Below you will find 8 films with (11-20) faces. Their electron affinity and band gap were calculated with revPBE+D3(BJ), and VASP was the program used. The structures used here were relaxed beforehand with a different method, PBEsol.

```
crystal            crystal structure   film  electron affinity (eV)  band gap (eV)
GaInN2(11-20)                   P3m1  6.7 Å                   4.338            1.0
Al4SbAsP2(11-20)                 R3m  8.0 Å                   4.189            0.9
AlAuTe2(11-20)                   R3m  8.9 Å                   3.799            1.4
GaInP2(11-20)                   P3m1  8.0 Å                   3.599            1.7
Li2AlAuAs2(11-20)                R3m  8.5 Å                   3.344            0.6
CaLiGaAs2(11-20)                P3m1  8.3 Å                   3.302            0.7
KHgSb(11-20)                P6_3/mmc  4.8 Å                   2.389            1.0
Ca2BrCl3(11-20)                P-6m2  4.7 Å                   1.866            4.8
```

Within this table, knowing the band gap of a crystal does not help to predict its electron affinity in any clear way.